We calculated the maximum atomic spin moment and formation energy for 11 crystals that contain iron with PBE in VASP. The results are given in the table. Only the mean atomic mass was independent of the calculations, being fixed by the formula of each crystal.

| crystal | structure | mean atomic mass (u) | max. spin moment of an atom (μB) | formation energy (eV/atom) |
|---|---|---|---|---|
| Mn3Fe3Sn2 | P-6m2 | 71 | 2.05 | 0.079 |
| MnFeCo2 | Immm | 57 | 2.75 | 0.055 |
| YFe10W2 | Immm | 78 | 2.48 | -0.005 |
| Fe5Pt3 | Cmmm | 108 | 2.83 | -0.144 |
| AlFe3Co4 | Im-3m | 54 | 2.78 | -0.193 |
| FeIrP | Amm2 | 93 | 2.35 | -0.351 |
| Mn3FeB3 | Cmcm | 36 | 2.03 | -0.358 |
| YFe2B2 | I4/mmm | 44 | 0.71 | -0.444 |
| LaGa3Fe | P6_3/mmc | 81 | 1.98 | -0.451 |
| Ti3Fe5B2 | P4/mbm | 44 | 0.33 | -0.492 |
| FeCoP | Amm2 | 49 | 1.97 | -0.522 |

As a rule, though not without exceptions, the crystals with the higher formation energy were also those with the larger maximum atomic spin moment. For Mn3Fe3Sn2 compared with AlFe3Co4, the tendency was reversed. The formation energy was 0.079 eV/atom against -0.193 eV/atom, while the maximum atomic spin moment was 2.05 μB against 2.78 μB, so Mn3Fe3Sn2 had the higher formation energy and still the smaller maximum atomic spin moment. Averaged over the 3 crystals that contain boron, the maximum atomic spin moment was 1.02 μB. The remaining crystals averaged 2.40 μB.